**Mean nearest-neighbour distance and surface energy calculated for films with (10-11) faces**

For 7 films with (10-11) faces, the mean nearest-neighbour distance and surface energy were calculated with EAM using LAMMPS and are given below.

```
crystal          crystal structure    film  mean nearest-neighbour distance (Å)  surface energy (J/m²)
Re(10-11)                      hcp  10.5 Å                               2.7074                    2.5
Ag(10-11)                     R-3m   4.9 Å                               2.8320                    0.6
Ag3Au2(10-11)                 R-3m   9.9 Å                               2.7750                    1.1
AlNi(10-11)                 P6/mmm   7.6 Å                               2.4450                    1.6
AgAu4(10-11)                  R-3m  10.1 Å                               2.7671                    1.1
FeNi2Pt2(10-11)               R-3m   9.1 Å                               2.4891                    2.2
Al4Ni(10-11)                  R-3m   7.3 Å                               2.6370                    1.1
```

As a tendency, the surface energy is lower for the crystals with a larger mean nearest-neighbour distance. Re(10-11) does not follow this tendency: its mean nearest-neighbour distance is larger than that of AlNi(10-11) (2.7074 Å compared with 2.4450 Å), yet its surface energy is higher (2.5 J/m² compared with 1.6 J/m²).